Crystals that contain strontium and their calculated minimum direct gap, bulk modulus and elastic constant C33

The following table covers 14 crystals that contain strontium. Their minimum direct gap, bulk modulus and elastic constant C33 are not measured values but results of PBEsol calculations that I carried out with GPAW.

```
crystal	minimum direct gap (eV)	bulk modulus (GPa)	C33 (GPa)
Cs5Sr2Sb3 (I4/mmm)	0.38	15.4	24.59
CsSr2AsI2 (P-6m2)	0.59	23.0	48.00
SrAlGaSe4 (P4/nbm)	1.96	34.0	93.94
Sr2PCl (R-3m)	1.46	34.2	45.16
CsSr2AsCl2 (P-6m2)	0.47	26.4	51.99
Sr3SeO2 (P-3m1)	1.84	70.0	123.02
SrPbF4 (R-3m)	4.85	74.3	109.27
BaSrTiO4 (I4mm)	2.08	125.6	202.47
SrLiAs (P-6m2)	0.81	40.9	89.62
SrCaO2 (P-6m2)	3.29	98.6	270.19
K2SrC2O6 (R-3m)	3.94	46.6	54.08
SrCa2F6 (I4/mmm)	7.13	82.0	155.12
SrMgS2 (P4/mmm)	1.60	61.1	135.33
SrZrSeO2 (P4/mmm)	2.22	109.1	165.12
```

BaSrTiO4 has the highest bulk modulus in the table, at 125.6 GPa, while Cs5Sr2Sb3 has the lowest, at 15.4 GPa. A higher bulk modulus usually goes together with a higher elastic constant C33 in this table. The tendency does not hold for Sr2PCl and CsSr2AsCl2. The bulk modulus is 34.2 GPa for Sr2PCl and 26.4 GPa for CsSr2AsCl2, so it is higher for Sr2PCl, whereas the elastic constant C33 of Sr2PCl (45.16 GPa) is lower than that of CsSr2AsCl2 (51.99 GPa). SrPbF4 and SrMgS2 form another exception. In my results the bulk modulus of SrPbF4 is 74.3 GPa and that of SrMgS2 is 61.1 GPa, making it the higher bulk modulus of the two. The elastic constant C33 of SrPbF4, however, is 109.27 GPa, which is lower than the 135.33 GPa found for SrMgS2. Of the crystals in the table, 3 contain caesium. Their mean bulk modulus is 21.6 GPa, compared with 70.6 GPa for the remaining ones.